### The gap between filled and empty levels and maximum shift of a host atom of selenium vacancies

With LDA in CP2K, the gap between filled and empty levels and maximum shift of a host atom were calculated for 13 selenium vacancies. The results are listed in the table.

| crystal | crystal structure | defect | gap between filled and empty levels (eV) | max. shift of a host atom (Å) |
|---|---|---|---|---|
| MoTeSe | P-6m2 | Se vacancy, cell of 23 atoms | 0.000 | 0.04 |
| Pb4Te3Se | R-3m | Se vacancy, cell of 31 atoms | 0.000 | 0.09 |
| Pb4SeS3 | Pm-3m | Se vacancy, cell of 31 atoms | 0.000 | 0.12 |
| Pb5TeSe4 | R-3m | Se vacancy (site 1 of 2), cell of 29 atoms | 0.114 | 0.18 |
| Bi3TeSe2 | P3m1 | Se vacancy (site 3 of 4), cell of 35 atoms | 0.141 | 0.18 |
| In4TeSe2S | P3m1 | Se vacancy (site 1 of 2), cell of 31 atoms | 0.240 | 0.24 |
| ZrSe2 | CdI2 type | Se vacancy, cell of 26 atoms | 0.000 | 0.29 |
| SnSe2 | P6_3mc | Se vacancy (site 1 of 2), −3% biaxial strain in the (0001) plane, cell of 23 atoms | 0.000 | 0.32 |
| ZnCd5Te3Se3 | Cm | Se vacancy (site 2 of 3), cell of 35 atoms | 0.763 | 0.74 |
| Ge3TeSeS | P3m1 | Se vacancy, cell of 23 atoms | 0.349 | 0.82 |
| Hg2SeS | P-4m2 | Se vacancy, cell of 31 atoms | 0.363 | 0.84 |
| CdHgTeSe | Pmm2 | Se vacancy, cell of 31 atoms | 0.566 | 0.88 |
| Al2GaInSe6 | R3 | Se vacancy (site 1 of 2), cell of 29 atoms | 0.646 | 1.23 |

Of all entries, the maximum shift of a host atom of the Se vacancy in Al2GaInSe6 is largest (1.23 Å). That of the Se vacancy in MoTeSe is smallest (0.04 Å). Crystals with a larger gap between filled and empty levels mostly have a larger maximum shift of a host atom as well. This is a tendency, not a strict rule. The Se vacancy in Bi3TeSe2 is an exception. Its gap between filled and empty levels is larger than that of the Se vacancy in SnSe2 (0.141 eV against 0.000 eV). Yet its maximum shift of a host atom, 0.18 Å, is smaller than that of the Se vacancy in SnSe2, 0.32 Å. The crystals that contain lead number 3. A mean maximum shift of a host atom of 0.13 Å is found for them, against 0.56 Å for the rest.